**Table of mean nearest-neighbour distance, bulk modulus and Debye temperature for crystals of space group Cm**

This entry collects mean nearest-neighbour distance, bulk modulus and Debye temperature for 7 crystals of space group Cm. The values come from PET-OMAD-S calculations carried out in UPET 0.3.1. Not all of these crystals need be possible to make. Calculations like these do not decide that, and some exist only on paper.

| crystal | mean nearest-neighbour distance (Å) | bulk modulus (GPa) | elastic Debye temperature (K) |
|---|---|---|---|
| ZnCdSe2 | 2.49 | 55.44 | 215 |
| Ga2In4Sb3As3 | 2.62 | 48.94 | 220 |
| Mg2Zn4Te3S3 | 2.44 | 52.66 | 246 |
| AlGaIn4P6 | 2.46 | 70.04 | 325 |
| CaMgMo2N6 | 1.81 | 90.64 | 460 |
| TaNbCN | 2.22 | 284.97 | 569 |
| Si9C | 2.17 | 101.14 | 621 |

Of the crystals listed, TaNbCN has the highest bulk modulus (284.97 GPa) and Ga2In4Sb3As3 the lowest (48.94 GPa). The Debye temperature and the bulk modulus tend to go up and down together across the table. Compare ZnCdSe2 and Ga2In4Sb3As3: the bulk modulus is higher for ZnCdSe2 (55.44 GPa as opposed to 48.94 GPa), yet the Debye temperature of ZnCdSe2 is lower, at 215 K against 220 K.